Table of lattice parameter b and linear thermal expansion coefficient at 300 K for crystals of space group P2/c that contain oxygen

For 7 crystals of space group P2/c that contain oxygen, the lattice parameter b and linear thermal expansion coefficient at 300 K were calculated with PBEsol, using VASP 6.6.1, and are listed below.

| crystal | b (Å) | linear thermal expansion at 300 K (×10⁻⁶/K) |
|---|---|---|
| NbInO4 | 5.797 | 4.2 |
| ScTaO4 | 5.679 | 3.7 |
| TaInO4 | 5.808 | 3.9 |
| YTaO4 | 5.422 | 7.6 |
| ScNbO4 | 5.667 | 3.8 |
| NbGaO4 | 5.574 | 5.2 |
| NbAlO4 | 5.443 | 4.3 |

Across the table, the linear thermal expansion coefficient at 300 K mostly decreases as the lattice parameter b increases. NbInO4 and ScNbO4 depart from this tendency. The lattice parameter b of NbInO4 is larger (5.797 Å against 5.667 Å), but its linear thermal expansion coefficient at 300 K is larger (4.2 ×10⁻⁶/K against 3.8 ×10⁻⁶/K). YTaO4 shows the largest linear thermal expansion coefficient at 300 K in the table, 7.6 ×10⁻⁶/K. The smallest linear thermal expansion coefficient at 300 K, 3.7 ×10⁻⁶/K, belongs to ScTaO4.